**Computed minimum direct gap, volume per atom and density of crystals of two elements**

This memo reports minimum direct gap, volume per atom and density for 7 crystals of two elements. All values come from r2SCAN+D3(BJ)-ATM calculations in the unnamed code.

```
crystal	minimum direct gap (eV)	volume per atom (Å³)	density (g/cm³)
Rb2Se (antifluorite)	2.57	42.549	3.3
ThCl4 (I4_1/amd)	4.20	27.239	4.6
HfS2 (R-3m)	2.36	23.063	5.8
Ta2O5 (Cmmm)	3.33	13.742	7.6
MgO (P4_2/mnm)	4.21	12.231	2.7
NbN (I4_1md)	0.85	10.803	8.2
H4C5 (P2_1/c)	3.36	9.305	1.3
```

MgO tops the table in minimum direct gap with 4.21 eV. NbN sits at the bottom with 0.85 eV. The density and the minimum direct gap mostly move in opposite directions across the table. The trend fails for ThCl4 against Rb2Se: ThCl4 leads in density (4.6 g/cm³ against 3.3 g/cm³), but its minimum direct gap is larger (4.20 eV against 2.57 eV).